## Volume per atom and density of crystals that contain zinc

I calculated the volume per atom and density of 10 crystals that contain zinc with LDA in VASP, and the table below lists the results. The mean atomic mass is determined by the formula and is not a computed result. Measured volumes are usually slightly larger than those from LDA, so the densities given here are likely slightly too high.

| crystal | structure | mean atomic mass (u) | volume per atom (Å³) | density (g/cm³) |
|---|---|---|---|---|
| Zn3CdSe4 | P-43m | 78.1 | 23.0 | 5.6 |
| YZn | CsCl type | 77.1 | 21.0 | 6.1 |
| Zn2GeS3 | P3m1 | 49.9 | 20.9 | 4.0 |
| Zn3CdS4 | P-43m | 54.6 | 19.9 | 4.6 |
| MgZn3S4 | P-43m | 43.6 | 19.3 | 3.7 |
| YZn2 | cubic Laves | 73.2 | 17.6 | 6.9 |
| ZnSn2N2 | P-4m2 | 66.2 | 16.8 | 6.5 |
| HfZn2 | cubic Laves | 103.1 | 15.2 | 11.2 |
| MnZn3 | Cu3Au type | 62.8 | 12.3 | 8.5 |
| ZnCu | CsCl type | 64.5 | 11.9 | 9.0 |

On the whole, the density is lower where the volume per atom is larger. An exception I find is Zn3CdSe4, whose volume per atom (23.0 Å³) is larger than that of MgZn3S4 (19.3 Å³) while its density (5.6 g/cm³) is higher than that of MgZn3S4 (3.7 g/cm³). Its larger volume per atom would make Zn3CdSe4 less dense than MgZn3S4, but the heavier atoms of Zn3CdSe4, with a mean mass of 78.1 u against 43.6 u, reverse this. YZn and Zn3CdS4 likewise break the pattern. Of the two, YZn has the larger volume per atom, 21.0 Å³ against 19.9 Å³ for Zn3CdS4. Even so, the density I obtained for YZn, 6.1 g/cm³, is higher than the 4.6 g/cm³ of Zn3CdS4. Although the atoms of YZn take up more room than those of Zn3CdS4, YZn is the denser crystal. Its mean atomic mass, 77.1 u, is high enough compared with 54.6 u to outweigh the extra volume. The highest density here belongs to HfZn2, at 11.2 g/cm³. At the other end is MgZn3S4, with 3.7 g/cm³. The 3 crystals that contain sulfur have a mean density of 4.1 g/cm³, the others one of 7.7 g/cm³.